## Computed maximum atomic spin moment and gap between filled and empty levels for point defects in crystals that contain oxygen

All maximum atomic spin moment and gap between filled and empty levels values for the 6 point defects in crystals that contain oxygen below were calculated in VASP at the mBJ level. Before these calculations, all structures were relaxed with r2SCAN.

```
crystal  crystal structure                      defect  max. spin moment of an atom (μB)  gap between filled and empty levels (eV)
SrTiO3    cubic perovskite  Mn-doped, cell of 40 atoms                             2.509                                       2.5
Zr3HfO8               Amm2  Nb-doped, cell of 24 atoms                             0.905                                       1.1
ZrHf3O8               Amm2  Ta-doped, cell of 24 atoms                             0.797                                       1.0
Pb2SO5                C2/m                      25% In                             0.576                                       2.5
Al2O3                  R3m  Cd-doped, cell of 35 atoms                             0.408                                       0.4
YAsO4               I4_1/a  Ca-doped, cell of 24 atoms                             0.132                                       0.0
```

In general, a larger gap between filled and empty levels goes along with a larger maximum atomic spin moment in this set. The tendency does not hold for every pair. Pb2SO5 with 25% In has the larger gap between filled and empty levels (2.5 eV against 1.1 eV for Nb-doped Zr3HfO8), yet its maximum atomic spin moment of 0.576 μB is smaller than that of Nb-doped Zr3HfO8, at 0.905 μB.